**Crystals of space group P-4m2: calculated effective hole mass, basal-plane phonon-limited electron mobility at 300 K and effective electron mass**

The effective hole mass, basal-plane phonon-limited electron mobility at 300 K and effective electron mass of 13 crystals of space group P-4m2 are tabulated below. I obtained them from calculations with PBEsol, carried out in Quantum ESPRESSO 7.5. For the mobility, the bands were fitted to HSE06 in VASP, and the electron–phonon couplings come from a GGA in Quantum ESPRESSO.

```
crystal,hole mass (mₑ),basal-plane phonon-limited electron mobility at 300 K (cm²/(V s)),electron mass (mₑ)
TiSiC2,1.2,290.0,0.5
ScInN2,1.1,644.8,0.3
MgZnO2,0.8,190.5,0.3
Mg2TeS,0.6,200.1,0.2
CdZnS2,0.3,405.2,0.1
Al2AsP,0.3,534.2,0.3
Zn2TeS,0.2,501.9,0.1
Cd2SeS,0.2,544.0,0.1
Al2SbAs,0.2,1472.9,0.1
ZnCdSe2,0.2,754.2,0.1
GaInP2,0.2,2327.8,0.1
Cd2TeS,0.1,675.0,0.1
AlInAs2,0.1,3255.6,0.1
```

In general, a larger effective hole mass goes with a lower basal-plane phonon-limited electron mobility at 300 K in this set, with some exceptions. One exception is ScInN2: its effective hole mass is larger than that of CdZnS2 (1.1 mₑ against 0.3 mₑ), yet its basal-plane phonon-limited electron mobility at 300 K is higher (644.8 cm²/(V s) against 405.2 cm²/(V s)). The 3 crystals that contain indium have a mean basal-plane phonon-limited electron mobility at 300 K of 2076.1 cm²/(V s). For the others the mean is 556.8 cm²/(V s). No crystal in the table exceeds AlInAs2 in basal-plane phonon-limited electron mobility at 300 K (3255.6 cm²/(V s)), and none falls below MgZnO2 (190.5 cm²/(V s)).